Calculated mean nearest-neighbour distance, band gap and electron affinity of films with (11-20) faces

Using r2SCAN in VASP, we calculated the mean nearest-neighbour distance, band gap and electron affinity of 13 films with (11-20) faces, and the results are collected in the table below.

```
crystal	crystal structure	film	mean nearest-neighbour distance (Å)	band gap (eV)	electron affinity (eV)
Ba2TlPCl2(11-20)	P-6m2	6.6 Å	2.992	0.30	2.406
InBP2(11-20)	R3m	7.3 Å	2.087	0.80	4.375
InN(11-20)	wurtzite	3.6 Å	2.056	1.27	4.294
InAlSb2(11-20)	R3m	4.5 Å	2.673	1.52	3.696
ZnHgSeS(11-20)	R3m	8.1 Å	2.394	1.55	4.363
AlGa4As5(11-20)	R3m	4.0 Å	2.389	1.98	3.589
GaInP2(11-20)	R3m	4.0 Å	2.341	2.18	3.577
ScAlN2(11-20)	R3m	8.2 Å	1.910	2.23	2.042
MgZnTe2(11-20)	R3m	6.6 Å	2.643	2.30	3.402
CsLiS(11-20)	P6_3/mmc	4.3 Å	2.603	2.56	1.023
LaLuO3(11-20)	P3m1	5.6 Å	2.180	2.96	1.160
MgCdS2(11-20)	P3m1	6.1 Å	2.420	3.06	3.371
MgO(11-20)	wurtzite	5.0 Å	1.917	3.38	2.221
```

On the whole, crystals with a larger electron affinity have a smaller band gap, though the rule is not strict. The trend is not without exceptions. The electron affinity of ZnHgSeS(11-20) is larger than that of Ba2TlPCl2(11-20), 4.363 eV compared with 2.406 eV, but the band gap of ZnHgSeS(11-20) is larger: 1.55 eV against 0.30 eV. The same thing happens with MgCdS2(11-20) and ScAlN2(11-20), whose electron affinities are 3.371 eV and 2.042 eV respectively. Despite the larger electron affinity, MgCdS2(11-20) ends up with a band gap of 3.06 eV, which is larger than the 2.23 eV of ScAlN2(11-20). No crystal in the table has an electron affinity above that of InBP2(11-20), which comes to 4.375 eV, and none falls below that of CsLiS(11-20), at 1.023 eV. A mean electron affinity of 3.986 eV for the 4 crystals that contain indium compares with 2.620 eV for all the others.